## Table of band gap and electron affinity for films that contain cadmium

For 9 films that contain cadmium, the band gap and electron affinity were computed with PBEsol, using GPAW 26.7.0. The results are given in the table.

<table>
<tr><th>crystal</th><th>crystal structure</th><th>film</th><th>band gap (eV)</th><th>electron affinity (eV)</th></tr>
<tr><td>CaCdF4(100)</td><td>C2/m</td><td>12.5 Å</td><td>4.334</td><td>3.700</td></tr>
<tr><td>CdF2(110)</td><td>fluorite</td><td>21.0 Å</td><td>2.749</td><td>4.611</td></tr>
<tr><td>CdHgS2(11-20)</td><td>P3m1</td><td>6.2 Å</td><td>1.670</td><td>4.275</td></tr>
<tr><td>Cd2Pb3Te5(100)</td><td>C2/m</td><td>12.8 Å</td><td>0.651</td><td>4.219</td></tr>
<tr><td>SrCd2Sb2(11-20)</td><td>–</td><td>9 Å, Sb at the surface</td><td>0.674</td><td>3.307</td></tr>
<tr><td>CdSe(110)</td><td>zinc blende</td><td>10.7 Å</td><td>1.208</td><td>4.444</td></tr>
<tr><td>Zn2CdTe3(100)</td><td>I-4m2</td><td>6.6 Å</td><td>1.431</td><td>3.745</td></tr>
<tr><td>Al2CdSnSb4(010)</td><td>Cm</td><td>11.2 Å</td><td>0.355</td><td>4.390</td></tr>
<tr><td>CdPbO2(010)</td><td>P2_1/m</td><td>6.0 Å</td><td>1.944</td><td>3.066</td></tr>
</table>

The band gap ranges from 0.355 eV for Al2CdSnSb4(010) to 4.334 eV for CaCdF4(100). We see no clear trend connecting the electron affinity to the band gap here.